The table lists 10 point defects in crystals that contain silicon. For each, it gives the substitution energy, distance to the site's neighbours and change in volume per atom. The values were calculated with PET-MAD-S 1.6 in UPET.

| crystal | crystal structure | defect | substitution energy (eV) | mean distance to neighbours (Å) | change in volume (%) |
|---|---|---|---|---|---|
| Si4Ge5Sn | Imm2 | P-doped, cell of 30 atoms | 0.26 | 2.36 | -0.9 |
| NbSi4C5 | Imm2 | N-doped, cell of 50 atoms | -0.89 | 1.92 | -0.5 |
| TaSiC2 | P3m1 | In-doped, cell of 48 atoms | 2.53 | 2.17 | 1.9 |
| CoSi2 | I4/mmm | Sn-doped, −1.2% biaxial strain in the (001) plane, cell of 24 atoms | 1.82 | 2.41 | 2.8 |
| Si4SnC5 | Cm | N-doped, cell of 30 atoms | -1.05 | 1.99 | -0.7 |
| Sc5Si3 | P6_3/mcm | Hf-doped, cell of 48 atoms | 0.27 | 2.83 | -0.3 |
| Si2Sn | P-3m1 | As-doped, cell of 24 atoms | -0.21 | 2.60 | 0.6 |
| ZnSiBiAs | R3m | S-doped, cell of 28 atoms | -0.40 | 2.44 | -0.1 |
| Hf5Si3 | P6_3/mcm | Sb-doped, cell of 32 atoms | 0.77 | 2.97 | 1.5 |
| Zn2Si2As3P | C2 | Te-doped, cell of 32 atoms | 0.95 | 2.62 | 2.6 |

The change in volume per atom ranged from -0.9 % for P-doped Si4Ge5Sn to 2.8 % for Sn-doped CoSi2. A larger change in volume per atom generally went with a higher substitution energy. This was a tendency, not a strict rule.

An exception appeared with N-doped NbSi4C5. Its change in volume per atom of -0.5 % exceeded the -0.9 % of P-doped Si4Ge5Sn. Its substitution energy of -0.89 eV was nonetheless lower than that of P-doped Si4Ge5Sn, which was 0.26 eV. As-doped Si2Sn was another exception. Its change in volume per atom was larger than that of Hf-doped Sc5Si3 (0.6 % against -0.3 %). Yet its substitution energy was lower than that of Hf-doped Sc5Si3 (-0.21 eV against 0.27 eV). The 3 crystals that contain tin had a mean change in volume per atom of -0.3 %. The others averaged 1.1 %.